**Computed change in volume per atom and distance to the site's neighbours for point defects in crystals that contain zinc**

We computed the change in volume per atom and distance to the site's neighbours of 10 point defects in crystals that contain zinc at the rigid-ion Morse level in LAMMPS 22 Jul 2025, and the table gathers the values.

| crystal | crystal structure | defect | change in volume (%) | mean distance to neighbours (Å) |
|---|---|---|---|---|
| TiZnO3 | R-3 | Sn-doped, cell of 40 atoms | 1.1 | 2.02 |
| ZnSnO3 | R32 | Mg-doped, cell of 40 atoms | 0.3 | 2.16 |
| MgZnSi2O6 | R3 | Ge-doped, cell of 40 atoms | 0.9 | 1.87 |
| MgZnO2 | P3m1 | Mn-doped, cell of 36 atoms | 1.0 | 2.07 |
| Mg2Zn3O5 | R3m | 16.7% Mn | 1.8 | 2.04 |
| Zn2SiO4 | I-42d | Sn-doped, cell of 28 atoms | 4.0 | 1.91 |
| MgZn3O4 | Cm | Mn-doped, −2.4% biaxial strain in the (11-20) plane, cell of 32 atoms | 0.9 | 2.04 |
| TiZn2O4 | P4_322 | Zr-doped, cell of 28 atoms | 2.5 | 2.07 |
| ZnSiO3 | R-3 | 12.5% Sn | 3.3 | 2.00 |
| MgZn2O3 | Cm | Ni-doped, cell of 36 atoms | 0.1 | 1.97 |

The change in volume per atom ranges from 0.1 % for Ni-doped MgZn2O3 to 4.0 % for Sn-doped Zn2SiO4. In this table, the change in volume per atom shows no clear dependence on the distance to the site's neighbours. Splitting the table, we find a mean change in volume per atom of 2.7 % for the 3 crystals that contain silicon and of 1.1 % for all others.